## Computed effective electron mass and minimum direct gap of crystals that contain scandium

This entry collects effective electron mass and minimum direct gap of 12 crystals that contain scandium, each obtained with r2SCAN in VASP 6.6.1. Structures used here come from an earlier relaxation with PBEsol.

```
crystal,structure,electron mass (mₑ),minimum direct gap (eV)
Sc2Al2InN5,I4/mmm,0.33,1.2
ScBiN2,C2/m,0.44,1.0
ScAlO3,Cm,2.00,4.9
ScGa2BN4,Pm,0.28,2.9
MgSc2O4,spinel,0.90,4.5
Lu2ScAlO6,I4/m,0.89,4.2
LiScO2,P4_12_12,0.62,4.9
ScAl5Ag6O12,P-31m,0.52,2.1
ScGaN2,P2/m,0.37,1.6
Sc5GaN6,P-6m2,0.55,1.9
ScAl2BiO6,P4/mmm,0.64,3.1
Sc2O3,R3m,0.85,4.1
```

The effective electron masses span 0.28 mₑ (ScGa2BN4) to 2.00 mₑ (ScAlO3). A larger effective electron mass generally goes with a larger minimum direct gap across these crystals.

ScBiN2 and ScGa2BN4 go against this tendency: ScBiN2 has the larger effective electron mass (0.44 mₑ against 0.28 mₑ), yet its minimum direct gap is smaller (1.0 eV against 2.9 eV). The mean effective electron mass is 0.92 mₑ for the 7 crystals that contain oxygen and 0.39 mₑ for all others.